We ran r2SCAN calculations in GPAW 26.7.0 on 16 crystals that contain gallium, and what you see in the table are the resulting band gaps. Just so it's clear, the relaxation of the structures was done earlier, with PBE+D3(BJ). Unlike the other values, the mean atomic mass doesn't come from a calculation. The formula fixes it.

```
crystal     structure  mean atomic mass (u)  band gap (eV)
NaGaBr4          Cmcm                    69          3.705
GaS             P-6m2                    51          1.845
ScGaS3           P3m1                    42          1.718
Ga6TeSe3S2       P321                    71          1.418
Ga2PBr            R3m                    63          1.411
GaSe           P6_3mc                    74          1.323
Ga2TeSe            Cm                    87          0.994
GaInSe2         P-6m2                    86          0.914
Ga4TeSe3         P3m1                    80          0.888
GaIn3Se4         P3m1                    91          0.734
GaInTe2         P-6m2                   110          0.382
GaTe              R3m                    99          0.364
GaCuI4           C2/m                   107          0.000
GaAuSeS          P3m1                    94          0.000
GaAuSe2          P3m1                   106          0.000
GaSbTe3           R3m                   115          0.000
```

A crystal with a larger band gap here usually has a lower mean atomic mass, though it isn't a strict rule. Not every crystal fits, though. GaInTe2 has a band gap of 0.382 eV against 0.000 eV for GaAuSeS, but its mean atomic mass, at 110 u, is higher than the 94 u of GaAuSeS.